This covers 8 crystals of four elements. For each one the table gives transverse speed of sound, mean nearest-neighbour distance, elastic constant C11 and formation energy, calculated with SevenNet-l3i5+D3(BJ) in SevenNet 0.13.0.

| crystal | structure | transverse speed of sound (km/s) | mean nearest-neighbour distance (Å) | C11 (GPa) | formation energy (eV/atom) |
|---|---|---|---|---|---|
| Ba2HfTiSe6 | Fm-3m | 2.0 | 2.743 | 122.2 | -1.5339 |
| MgZn2Cd3Te6 | P3m1 | 1.5 | 2.742 | 56.0 | -0.4293 |
| AlInCu2Te4 | I-4 | 1.8 | 2.599 | 70.8 | -0.2282 |
| LaAgSeO | P3m1 | 1.4 | 2.456 | 88.9 | -1.6753 |
| Al4GaAs4P | I-4 | 2.9 | 2.407 | 111.8 | -0.4489 |
| ScInCdO4 | R3m | 2.5 | 2.123 | 198.3 | -2.1131 |
| TaAlPb2O6 | P4/mmm | 3.2 | 2.096 | 330.6 | -2.2685 |
| LaY2AlO6 | R3 | 3.4 | 2.040 | 281.8 | -3.4010 |

- There is a rough trend. A higher elastic constant C11 mostly comes with a higher transverse speed of sound.
- Compare Ba2HfTiSe6 with Al4GaAs4P. Ba2HfTiSe6 has a higher elastic constant C11 (122.2 GPa against 111.8 GPa). Its transverse speed of sound, though, is lower: 2.0 km/s against 2.9 km/s.
- Of all these crystals, LaY2AlO6 has the highest transverse speed of sound and LaAgSeO the lowest. The values are 3.4 km/s and 1.4 km/s.
- I split the table. The 4 crystals that contain aluminium average 2.8 km/s in transverse speed of sound. The remaining ones average 1.9 km/s.